For 9 films that contain gold, the work function and surface energy were calculated with PBEsol in GPAW, and the results are collected in the table.

```
crystal	crystal structure	film	work function (eV)	surface energy (J/m²)
Au3Pd2(100)	C2/m	4.0 Å	5.19	1.47
Cu3Au(111)	Cu3Au type	4.3 Å	5.09	1.36
Mn2Au5(100)	C2/m	4.5 Å	4.72	1.49
Ti2CoAuGe2(100)	Pmn2_1	7.6 Å	4.60	1.71
CuAgAuSn(11-20)	P3m1	6.3 Å	4.42	0.83
InAgAu(110)	half-Heusler	11.3 Å	4.40	0.79
AuSn3(110)	P4/mmm	6.3 Å	4.20	0.57
LiInCuAu(110)	F-43m	6.6 Å	3.90	0.88
NaAuPb(110)	Fmmm	9.8 Å	3.34	0.49
```

As a rule, the crystals with the higher surface energy are also those whose work function is larger. The trend does not hold everywhere. Compared with Au3Pd2(100), Ti2CoAuGe2(100) has a higher surface energy (1.71 J/m² against 1.47 J/m²), but its work function is smaller (4.60 eV against 5.19 eV). The same holds for LiInCuAu(110) and InAgAu(110): although LiInCuAu(110) has a higher surface energy, 0.88 J/m² compared with 0.79 J/m², its work function (3.90 eV) is smaller than that of InAgAu(110) (4.40 eV). Among these crystals, the surface energy is highest for Ti2CoAuGe2(100) and lowest for NaAuPb(110), at 1.71 J/m² and 0.49 J/m² respectively.